## Substitution energy and distance to the site's neighbours of chlorine-doped crystals

These 9 chlorine-doped crystals are listed with their substitution energy and distance to the site's neighbours, which we calculated with PBE+D3(BJ) in VASP 6.6.1.

| crystal | crystal structure | defect | substitution energy (eV) | mean distance to neighbours (Å) |
|---|---|---|---|---|
| ZrHfSe4 | P-3m1 | Cl-doped, cell of 36 atoms | −0.48 | 2.69 |
| SnSeS | P3m1 | Cl-doped, cell of 24 atoms | −0.34 | 2.78 |
| Sb2Se3 | Pnma | Cl-doped, cell of 40 atoms | −0.27 | 2.91 |
| Bi2Sb2Se3S3 | R3m | Cl-doped, cell of 30 atoms | −0.20 | 3.09 |
| ZrHf2Se3S3 | P3m1 | Cl-doped, cell of 36 atoms | 0.03 | 2.67 |
| Pt2Se3S | P3m1 | Cl-doped, cell of 24 atoms | 0.52 | 2.59 |
| Al4TeSe2S | P3m1 | Cl-doped, cell of 32 atoms | 0.54 | 2.62 |
| Ti2WMoS8 | P3m1 | Cl-doped, cell of 36 atoms | 1.11 | 2.50 |
| W2TeSe3 | P-3m1 | Cl-doped, cell of 36 atoms | 1.14 | 2.51 |

A larger distance to the site's neighbours usually comes with a lower substitution energy here, with some exceptions. Cl-doped Bi2Sb2Se3S3 breaks this: its distance to the site's neighbours is larger than that of Cl-doped ZrHfSe4, 3.09 Å against 2.69 Å, yet its substitution energy is higher, −0.20 eV against −0.48 eV. The largest distance to the site's neighbours belongs to Cl-doped Bi2Sb2Se3S3, at 3.09 Å, and the smallest distance to the site's neighbours to Cl-doped Ti2WMoS8, at 2.50 Å.